The table lists the lattice parameter c and density of 6 crystals of the CdI2 type, as calculated with r2SCAN+rVV10 in VASP 6.6.1. Mean atomic masses are obtained from the formulas alone and were not calculated.

| crystal | c (Å) | density (g/cm³) | mean atomic mass (u) |
|---|---|---|---|
| Ag2F | 5.72 | 8.94 | 78.25 |
| Se2C | 6.11 | 5.59 | 56.65 |
| GeSe2 | 6.16 | 5.54 | 76.86 |
| SiSe2 | 6.18 | 4.75 | 62.01 |
| NbMo2 | 2.79 | 9.63 | 94.94 |
| SnSe2 | 6.23 | 5.82 | 92.22 |

- The lattice parameter c ranges from 2.79 Å for NbMo2 to 6.23 Å for SnSe2.
- Where the lattice parameter c is larger, the density is, as a rule, lower.
- Against this trend, the density of SnSe2 (5.82 g/cm³) is higher than that of GeSe2 (5.54 g/cm³), even though the lattice parameter c of SnSe2 (6.23 Å) is larger than that of GeSe2 (6.16 Å).
- The lattice parameter c does not follow a single direction down the group in the series SiSe2 6.18 Å, GeSe2 6.16 Å, SnSe2 6.23 Å, where all other elements are kept the same.